Here are the formation energy and volume per atom I calculated for 7 crystals with the zinc-blende structure, using SevenNet-0+D3(BJ) as implemented in SevenNet.

```
crystal  formation energy (eV/atom)  volume per atom (Å³)
SiC                          -0.330                 10.27
GaSb                         -0.084                 28.77
AlAs                         -0.434                 22.75
ZnO                          -1.474                 12.15
BeO                          -2.803                  6.83
HgO                          -0.268                 18.02
CdO                          -1.038                 16.65
```

GaSb comes out with the largest volume per atom in the table (28.77 Å³), and BeO with the smallest volume per atom (6.83 Å³). The formation energy and the volume per atom broadly go together here, so that a higher formation energy usually comes with a larger volume per atom.

Not every pair fits, though. SiC has a formation energy of -0.330 eV/atom and CdO one of -1.038 eV/atom, so SiC is the one with the higher formation energy, and still its volume per atom of 10.27 Å³ is smaller than the 16.65 Å³ of CdO. Take ZnO 12.15 Å³, CdO 16.65 Å³, HgO 18.02 Å³, where one element moves down its group and the rest stay the same. The volume per atom goes up at every step. If you separate out the 4 crystals that contain oxygen, their mean volume per atom is 13.41 Å³, against 20.60 Å³ for the remaining ones.